Crystals that contain gallium: effective hole mass and minimum direct gap

This table holds calculated values of the effective hole mass and minimum direct gap for 14 crystals that contain gallium, obtained with LDA in VASP 6.6.1. The calculations start from crystal structures relaxed with PBEsol.

```
crystal     structure  hole mass (mₑ)  minimum direct gap (eV)
ScGaSi2O7          C2           2.086                     4.10
La2AlGaO6        I4/m           1.206                     3.62
AlGa3O6            R3           1.436                     3.54
Al6GaP7           R3m           0.342                     2.05
ScGaInN3         P3m1           0.673                     1.80
AlGaCdTe4         I-4           0.239                     1.38
AlGa3In2N6       P31m           0.397                     1.28
AlGa2In2P5       Imm2           0.199                     1.14
AlGa2InS6          R3           0.601                     1.13
Ga5CuS8         P-42m           1.244                     1.04
Ga4InP5           R3m           0.238                     1.01
Ga2HgSe2         C2/m           0.217                     0.91
GaCu2BSe4         I-4           0.326                     0.90
GaIn6P7           R3m           0.109                     0.36
```

Where the effective hole mass is larger, the minimum direct gap is mostly larger too. Ga5CuS8 and Al6GaP7 go against this tendency: Ga5CuS8 has the larger effective hole mass (1.244 mₑ against 0.342 mₑ), yet its minimum direct gap is smaller (1.04 eV against 2.05 eV).

Likewise, GaCu2BSe4 has a larger effective hole mass than AlGa2In2P5 (0.326 mₑ versus 0.199 mₑ) and still has a minimum direct gap that is smaller, with 0.90 eV against 1.14 eV. ScGaSi2O7 has the largest effective hole mass in the table, 2.086 mₑ, and GaIn6P7 has the smallest, 0.109 mₑ. Of the crystals in the table, 3 contain oxygen. Their mean effective hole mass is 1.576 mₑ, that of the others 0.417 mₑ.

Some of these crystals exist only on paper, and calculations of this kind do not show which of them can be made.